Below are electron–phonon coupling constant, basal-plane product of resistivity and mean free path, volume per atom and c-axis Drude plasma energy for 16 crystals that contain titanium. Every value is a calculated result. The calculations used r2SCAN and were run in the unnamed code.

| crystal | structure | electron–phonon coupling λ | basal-plane product of resistivity and mean free path (×10⁻¹⁶ Ω m²) | volume per atom (Å³) | c-axis Drude plasma energy (eV) |
|---|---|---|---|---|---|
| Zr2TiN3 | P-3m1 | 0.84 | 8.47 | 11.21 | 7.28 |
| TiTa2Mo3 | P4/mmm | 0.76 | 5.29 | 16.35 | 6.90 |
| HfTiN2 | R-3m | 0.82 | 6.79 | 10.61 | 6.37 |
| ZrTiCN | R3m | 0.51 | 10.06 | 11.21 | 6.19 |
| TiTaN2 | P-6m2 | 0.60 | 17.40 | 10.07 | 5.78 |
| HfTiN2 | P-6m2 | 0.42 | 25.09 | 10.59 | 5.64 |
| TiTaCN | R3m | 0.64 | 7.01 | 10.40 | 5.13 |
| Ti2O | CdI2 type | 0.25 | 20.99 | 12.11 | 4.78 |
| TiAl2Ni | P4/mmm | 0.22 | 13.15 | 13.83 | 4.60 |
| Ti2Ag | I4/mmm | 0.31 | 18.10 | 17.08 | 4.47 |
| HfTi2C3 | P-3m1 | 0.21 | 25.02 | 10.94 | 3.85 |
| Ti2C | R-3m | 0.40 | 10.10 | 13.19 | 2.96 |
| TiTaAlW | P4mm | 0.51 | 16.84 | 16.43 | 2.81 |
| TiAl | P-3m1 | 0.66 | 8.31 | 16.66 | 2.53 |
| TiNbAlW | P4mm | 0.48 | 20.88 | 16.47 | 2.34 |
| ScTiSi | P4/nmm | 0.28 | 16.10 | 18.12 | 1.81 |

The electron–phonon coupling constant ranges from 0.21 for HfTi2C3 to 0.84 for Zr2TiN3. Crystals with a larger basal-plane product of resistivity and mean free path mostly have a smaller electron–phonon coupling constant. The tendency does not hold for every pair. For HfTiN2 (P-6m2), the basal-plane product of resistivity and mean free path is larger than for TiAl2Ni (25.09 ×10⁻¹⁶ Ω m² and 13.15 ×10⁻¹⁶ Ω m²), but the electron–phonon coupling constant is larger (0.42 and 0.22).